**Computed values of elastic constant C44 and elastic constant C12 for crystals that contain zirconium**

This table gives calculated values of the elastic constant C44 and elastic constant C12 for 10 crystals that contain zirconium, with every calculation done in UPET at the PET-OMat-S level.

| crystal | C44 (GPa) | C12 (GPa) |
|---|---|---|
| ZrNbF6 (Fm-3m) | 0.3 | 14.4 |
| ZrHf4TiSi2O16 (P-4m2) | 5.7 | 95.8 |
| KLiZrN2 (P-4m2) | 7.1 | 57.2 |
| Cs2ZrNi3F12 (R-3m) | 23.3 | 31.9 |
| BaZrGa6 (P4/mmm) | 35.3 | 46.9 |
| CaZrPt4 (F-43m) | 78.5 | 128.9 |
| ZrHfAl2Pd2 (P-62m) | 78.6 | 89.3 |
| Zr2HfCN2 (I4/mmm) | 129.0 | 169.0 |
| Zr3TaN4 (R-3m) | 164.3 | 166.7 |
| ZrW5N6 (P-31m) | 272.6 | 247.4 |

The elastic constant C12 ranges from 14.4 GPa for ZrNbF6, which has the lowest elastic constant C12, up to 247.4 GPa for ZrW5N6, which has the highest elastic constant C12. The elastic constant C44 and the elastic constant C12 appear to be linked, since a higher elastic constant C44 generally comes with a higher elastic constant C12 in this set. BaZrGa6 does not follow this trend, however: its elastic constant C44 is higher than that of ZrHf4TiSi2O16 (35.3 GPa against 5.7 GPa), yet its elastic constant C12, 46.9 GPa, is lower than the 95.8 GPa of ZrHf4TiSi2O16. The mean elastic constant C12 of the other crystals is 67.9 GPa, while the 4 that contain nitrogen reach a mean of 160.1 GPa.